For 7 sheets that contain sulfur, the band gap and interlayer binding energy were calculated with r2SCAN+rVV10, using VASP 6.6.1, and are collected in the table below.

| crystal | form | band gap (eV) | binding energy of the two layers (J/m²) |
|---|---|---|---|
| WS2 | parallel, S over a hollow | 1.525 | 0.34 |
| ZrSeS | turned 180°, S over S | 1.006 | 0.25 |
| PtSeS | parallel, Se over Se | 0.844 | 0.32 |
| Ge2Sb2S5 | turned 180°, S over S | 0.720 | 0.18 |
| ScGe2SbS5 | parallel, S over S | 0.000 | 0.19 |
| NbS2 | parallel, S over S | 0.000 | 0.23 |
| SnTeS | parallel, Te over S | 0.000 | 0.17 |

Crystals with a higher interlayer binding energy tend to have a larger band gap as well, though not without exception. An exception can be seen in NbS2 and Ge2Sb2S5. With an interlayer binding energy of 0.23 J/m² against 0.18 J/m², NbS2 has the higher interlayer binding energy, and still its band gap is smaller: 0.000 eV against 0.720 eV for Ge2Sb2S5.